Table of nitrogen vacancies with their computed maximum shift of a host atom and outward shift of the neighbours

The table below lists 11 nitrogen vacancies with their maximum shift of a host atom and outward shift of the neighbours. All of these values come from PBEsol calculations run in VASP.

| crystal | crystal structure | defect | max. shift of a host atom (Å) | mean outward shift of neighbours (Å) |
|---|---|---|---|---|
| Al5InN6 | P2/m | N vacancy (site 3 of 4), cell of 23 atoms | 0.6 | -0.013 |
| Ba6NaLiN2 | P-6m2 | N vacancy, cell of 29 atoms | 0.2 | 0.199 |
| GaInN2 | P3m1 | N vacancy (site 4 of 8), cell of 47 atoms | 0.2 | -0.070 |
| Mo2AlN | P6_3/mmc | N vacancy, cell of 31 atoms | 0.1 | -0.113 |
| Si3N4 | I-43d | N vacancy, cell of 27 atoms | 0.1 | -0.063 |
| GaAlN2 | P3m1 | N vacancy (site 4 of 6), cell of 47 atoms | 0.1 | -0.075 |
| InN | wurtzite | N vacancy, cell of 35 atoms | 0.1 | -0.052 |
| Sc2GaN3 | P-3m1 | N vacancy (next to 6 Sc), −0.5% biaxial strain in the (0001) plane, cell of 23 atoms | 0.1 | 0.051 |
| CrN | I4/mmm | N vacancy, cell of 31 atoms | 0.0 | -0.018 |
| Ta6CN2 | P312 | N vacancy (site 1 of 2), cell of 26 atoms | 0.0 | 0.009 |
| HfN | I4/mmm | N vacancy, −1% biaxial strain in the (001) plane, cell of 31 atoms | 0.0 | -0.002 |

The outward shift of the neighbours is largest for the N vacancy in Ba6NaLiN2 (0.199 Å) and smallest for the N vacancy in Mo2AlN (-0.113 Å). If you look for a relation between the outward shift of the neighbours and the maximum shift of a host atom here, you won't find a clear one. The 3 crystals that contain aluminium have a mean outward shift of the neighbours of -0.067 Å. For the rest, the mean is 0.007 Å.